Calculated values for crystals that contain lanthanum, volume per atom and band gap

The following table gives calculated volume per atom and band gap for 11 crystals that contain lanthanum. The calculations used PBEsol and were carried out in CP2K. Unlike the other columns, the mean atomic mass needs no calculation, since the formula alone determines it.

```
crystal	structure	volume per atom (Å³)	band gap (eV)	mean atomic mass (u)
LaLuGa2O6	P4/mmm	11.3	2.90	54.9
LaYO3	P3m1	14.8	3.95	55.2
La2LuAlO6	C2/m	12.7	3.59	57.6
NaLaHf2O6	I-42m	13.0	4.05	61.5
LaCuSO	P4/nmm	16.5	1.68	62.6
La2GaInNi8	P-6m2	15.2	0.00	77.7
LaNi2Ge2	I4/mmm	17.4	0.00	80.3
LaSi	Pnma	25.4	0.00	83.5
LaMnFeIr2As12	P-1	17.8	0.33	90.2
LaIrGe3	I4mm	20.2	0.00	109.8
LaInPd2	P6_3/mmc	21.6	0.00	116.6
```

In most rows, a higher mean atomic mass is paired with a larger volume per atom. Treat this as a tendency, not a rule. LaIrGe3 and LaSi go against this tendency. The mean atomic mass of LaIrGe3 (109.8 u) is higher than that of LaSi (83.5 u), yet its volume per atom (20.2 Å³) is smaller than the volume per atom of LaSi (25.4 Å³). The mean volume per atom is 13.7 Å³ among the 5 crystals that contain oxygen and 19.6 Å³ among those that do not. Of the crystals listed, LaSi has the largest volume per atom (25.4 Å³) and LaLuGa2O6 has the smallest volume per atom (11.3 Å³).